This table gives calculated maximum atomic spin moments for 7 crystals of three elements. The method is HSE06+D3(BJ)-ATM, and the program is the unnamed code. The crystal structures had been relaxed with PBE before these calculations. Mean atomic masses are given by the formula of each crystal and are not results of the calculations.

| crystal | max. spin moment of an atom (μB) | mean atomic mass (u) |
|---|---|---|
| TiVO4 (Cmmm) | 0.793 | 27 |
| TiVO4 (C2/c) | 0.843 | 27 |
| TiVO4 (Imm2) | 0.811 | 27 |
| SmSbTe (P4/nmm) | 5.205 | 133 |
| PrSbTe (P4/nmm) | 2.018 | 130 |
| NdSbTe (P4/nmm) | 3.050 | 131 |
| SrRuO3 (Pnma) | 1.187 | 47 |

Of all entries, SmSbTe shows the largest maximum atomic spin moment and TiVO4 (Cmmm) the smallest maximum atomic spin moment. Crystals with a larger maximum atomic spin moment mostly have a higher mean atomic mass as well. Among the 3 crystals that contain tellurium, the mean maximum atomic spin moment is 3.424 μB. The other crystals give a mean of 0.909 μB.